**Point defects in crystals that contain oxygen and their calculated maximum gap near the Fermi level, change in volume per atom and distance to the site's neighbours**

Calculations with HSE06 in the unnamed code supply the maximum gap near the Fermi level, change in volume per atom and distance to the site's neighbours of 15 point defects in crystals that contain oxygen, and these values make up the table below.

| crystal | crystal structure | defect | max. gap near the Fermi level (eV) | change in volume (%) | mean distance to neighbours (Å) |
|---|---|---|---|---|---|
| KNbO3 | Amm2 | 16.7% S | 2.119 | 15.117 | 2.432 |
| YAlO3 | Pnma | 4.17% P | 3.402 | 4.470 | 2.215 |
| Bi2SeO2 | I4/mmm | 7.69% Te | 1.042 | 0.766 | 3.570 |
| BaSrCa2Sb2O | I4mm | S-doped, cell of 35 atoms | 1.250 | 2.964 | 2.715 |
| Si2N2O | Cmc2_1 | 12.5% Ru | 2.753 | 3.402 | 1.899 |
| BeO | P4_2/mnm | Au-doped, cell of 64 atoms | 3.819 | 3.606 | 2.077 |
| LaVO4 | P2_1/c | W-doped, cell of 24 atoms | 2.358 | 1.177 | 1.796 |
| AlCuO2 | P6_3/mmc | Co-doped, cell of 32 atoms | 2.753 | −0.228 | 1.916 |
| BaLa2PdO5 | P4/mbm | Fe-doped, cell of 36 atoms | 3.270 | 0.027 | 1.971 |
| TiO2 | I4_1/amd | 5.56% Pd | 3.313 | 0.202 | 1.967 |
| MgAl2O4 | Cmcm | Se-doped, cell of 70 atoms | 4.912 | 3.363 | 2.265 |
| GaInO3 | P6_3/mmc | 12.5% Al | 3.380 | −0.725 | 1.878 |
| NbAlO4 | C2/m | 16.7% Ga | 5.214 | 1.024 | 1.971 |
| BaTiO3 | P4mm | Sr-doped, cell of 40 atoms | 3.375 | −1.040 | 2.801 |
| Ta2O5 | Cmmm | 25% Bi | 2.659 | 3.367 | 2.058 |

For these crystals, knowing the distance to the site's neighbours tells us little about the change in volume per atom. Of the crystals in the table, Bi2SeO2 with 7.69% Te has the largest distance to the site's neighbours, at 3.570 Å, and W-doped LaVO4 the smallest, at 1.796 Å.